Listed below are the distance to the site's neighbours and change in volume per atom of 10 selenium-doped crystals, as calculated with GFN1-xTB in tblite.

```
crystal     crystal structure                                                                defect  mean distance to neighbours (Å)  change in volume (%)
BP                   wurtzite                                            Se-doped, cell of 36 atoms                           2.1531                  1.86
TiN                    I4/mmm  Se-doped, −0.75% biaxial strain in the (001) plane, cell of 32 atoms                           2.3471                  3.41
Ti8C5                    R-3m                                            Se-doped, cell of 26 atoms                           2.3990                  5.86
Al2Ga2As3P              P-4m2                                            Se-doped, cell of 32 atoms                           2.4745                  2.55
Al3Ga4As7                  Cm                                            Se-doped, cell of 28 atoms                           2.4929                  2.36
Ga3InP4                   R3m                                            Se-doped, cell of 32 atoms                           2.5703                  1.79
Ga2AsP                   P3m1                                            Se-doped, cell of 36 atoms                           2.5897                  1.74
Nb3S4                  P6_3/m                                            Se-doped, cell of 28 atoms                           2.6477                  0.84
In4AsP3                 P-43m                                            Se-doped, cell of 32 atoms                           2.6854                  1.01
InP               zinc blende                                            Se-doped, cell of 32 atoms                           2.6890                  1.20
```

Crystals with a larger distance to the site's neighbours tend to have a smaller change in volume per atom. An exception to this tendency is provided by Se-doped Ti8C5 and Se-doped BP: Se-doped Ti8C5 has the larger distance to the site's neighbours of the two (2.3990 Å against 2.1531 Å), yet its change in volume per atom (5.86 %) is larger than that of Se-doped BP (1.86 %). The largest change in volume per atom in the table is found for Se-doped Ti8C5 (5.86 %), and the smallest change in volume per atom for Se-doped Nb3S4 (0.84 %).